**Crystals of two elements: minimum direct gaps**

The minimum direct gaps shown here were obtained from PW91 calculations in FLEUR MaX-R8.1 for 12 crystals of two elements. For the geometry, structures that had previously been relaxed with PBEsol were used. Unlike the other columns, the mean atomic mass did not come from the calculations, since it follows from the formula alone.

| crystal | minimum direct gap (eV) | mean atomic mass (u) |
|---|---|---|
| RbI (CsCl type) | 3.83 | 106 |
| BP (zinc blende) | 3.46 | 21 |
| Li2Te (antifluorite) | 3.26 | 47 |
| MgSe (wurtzite) | 2.65 | 52 |
| TiO2 (C2/m) | 3.01 | 27 |
| FeF2 (rutile) | 0.48 | 31 |
| Li3Sb (Fm-3m) | 2.49 | 36 |
| InS (Pnnm) | 1.55 | 73 |
| RbBr (rock salt) | 4.38 | 83 |
| MgF2 (rutile) | 7.10 | 21 |
| HfO2 (Pca2_1) | 4.64 | 70 |
| SrCl2 (fluorite) | 5.50 | 53 |

No clear relation between minimum direct gap and mean atomic mass could be seen in this table.